For 12 point defects in crystals that contain oxygen, we calculated the distance to the site's neighbours, maximum gap near the Fermi level and change in volume per atom. The calculations used r2SCAN and were carried out in the unnamed plane-wave code.

| crystal | crystal structure | defect | mean distance to neighbours (Å) | max. gap near the Fermi level (eV) | change in volume (%) |
|---|---|---|---|---|---|
| Hf3Ti3N4O6 | Amm2 | 8.33% Cl | 2.61 | 1.875 | 3.3 |
| Mg4NiO5 | C2/m | Ga-doped, cell of 50 atoms | 2.03 | 2.264 | 0.6 |
| SiO2 | rutile | N-doped, +1% biaxial strain in the (001) plane, cell of 24 atoms | 1.82 | 4.216 | 0.6 |
| Mg3Zn2O5 | R-3m | Ga-doped, cell of 40 atoms | 2.06 | 2.820 | 1.3 |
| LiNbO3 | R3c | 7.14% Te | 2.05 | 2.399 | 0.3 |
| Sc2O3 | C2/m | F-doped, cell of 30 atoms | 2.24 | 4.180 | 0.4 |
| SrRu2O6 | P-31m | F-doped, cell of 27 atoms | 2.13 | 0.236 | 2.1 |
| MgZn5O6 | P3m1 | Ag-doped, cell of 36 atoms | 2.23 | 1.110 | 1.5 |
| Na3AgO2 | Ibam | Mg-doped, cell of 24 atoms | 2.07 | 1.248 | 0.3 |
| Mg2ZnO3 | P-3m1 | In-doped, cell of 54 atoms | 2.19 | 3.558 | 2.5 |
| ZnGa2O4 | spinel | B-doped, cell of 56 atoms | 1.57 | 3.128 | −1.2 |
| BiVO4 | I4_1/amd | Ti-doped, cell of 36 atoms | 1.82 | 2.510 | −0.5 |

At the top of the distance to the site's neighbours scale sits Hf3Ti3N4O6 with 8.33% Cl, with 2.61 Å. At the bottom sits B-doped ZnGa2O4, with 1.57 Å. Look down the table, and a pattern appears. A larger distance to the site's neighbours generally goes with a larger change in volume per atom. The tendency does not hold for F-doped Sc2O3 and Ga-doped Mg3Zn2O5. Of the two, F-doped Sc2O3 has the larger distance to the site's neighbours, at 2.24 Å compared with 2.06 Å. But its change in volume per atom of 0.4 % is smaller than the 1.3 % of Ga-doped Mg3Zn2O5.